# Crystals that contain antimony: maximum atomic spin moment, volume per atom and formation energy

Here 8 crystals that contain antimony appear with their maximum atomic spin moment, volume per atom and formation energy, each computed with PBEsol using GPAW 26.7.0.

| crystal | max. spin moment of an atom (μB) | volume per atom (Å³) | formation energy (eV/atom) |
|---|---|---|---|
| Sc2FeSbO6 (Cm) | 3.76 | 16.0 | −2.2572 |
| TiSbO3 (P4mm) | 0.47 | 12.8 | −2.0131 |
| FeSbO3 (P4mm) | 3.82 | 12.8 | −1.1461 |
| CeAuSb2 (P4/nmm) | 0.40 | 23.8 | −0.7221 |
| CsMnSb (P4/nmm) | 3.67 | 31.6 | −0.1555 |
| Fe4Sb2TeSe (P-6m2) | 1.51 | 16.3 | −0.0249 |
| MnCdSb2 (P4/nmm) | 3.16 | 22.2 | 0.2049 |
| NbCoSb (half-Heusler) | 0.89 | 17.1 | 0.5039 |

The maximum atomic spin moment ranges from 0.40 μB for CeAuSb2 to 3.82 μB for FeSbO3. Sorting by the volume per atom leaves the maximum atomic spin moment without any clear pattern. Of the crystals, 3 contain iron. Their mean maximum atomic spin moment is 3.03 μB, compared with 1.72 μB for the rest. The volume per atom barely separates Sc2FeSbO6 (16.0 Å³) from Fe4Sb2TeSe (16.3 Å³), while the maximum atomic spin moment does: 3.76 μB against 1.51 μB.